## Table of mean nearest-neighbour distance and minimum direct gap for crystals of space group Cmcm

Below are the mean nearest-neighbour distance and minimum direct gap of 6 crystals of space group Cmcm. They were calculated with r2SCAN+D3(BJ). The program was GPAW. The column for mean atomic mass needs no calculation. It is taken from the chemical formula.

```
crystal    mean nearest-neighbour distance (Å)  mean atomic mass (u)  minimum direct gap (eV)
O                                       1.2038                 16.00                     1.35
NbCuSe2O7                               1.7974                 38.76                     0.31
NbAgSe2O7                               1.8153                 42.79                     1.80
LiBiSCl2                                2.5431                 63.78                     2.81
CuBiSCl2                                2.5463                 75.10                     0.78
AgBiSCl2                                2.6444                 83.96                     1.33
```

Among these crystals, the minimum direct gap is largest for LiBiSCl2 (2.81 eV). It is smallest for NbCuSe2O7 (0.31 eV). Knowing the mean nearest-neighbour distance of a crystal here says little about its minimum direct gap.